## Crystals that contain mercury compared by density and mean nearest-neighbour distance

The table below lists the density and mean nearest-neighbour distance of 11 crystals that contain mercury, calculated with PBE+D4 in VASP.

| crystal | density (g/cm³) | mean nearest-neighbour distance (Å) |
|---|---|---|
| CdHgS2 (P3m1) | 6.1 | 2.548 |
| CdHgTeS (P3m1) | 6.5 | 2.619 |
| ZnHgTeS (P3m1) | 6.5 | 2.466 |
| LiHgB2C2 (P-3m1) | 6.8 | 1.909 |
| HgZnTe2 (P-4m2) | 6.9 | 2.696 |
| HgTe (zinc blende) | 7.8 | 2.835 |
| Hg2TeSe (P-4m2) | 7.8 | 2.731 |
| HgSe (zinc blende) | 7.9 | 2.677 |
| HgSe (P3_221) | 9.0 | 2.564 |
| HgTe (P3_221) | 9.0 | 2.758 |
| HgO (P3_121) | 10.6 | 2.071 |

The density ranges from 6.1 g/cm³ for CdHgS2 up to 10.6 g/cm³ for HgO. The mean nearest-neighbour distance does not appear to follow the density in any clear way across this table.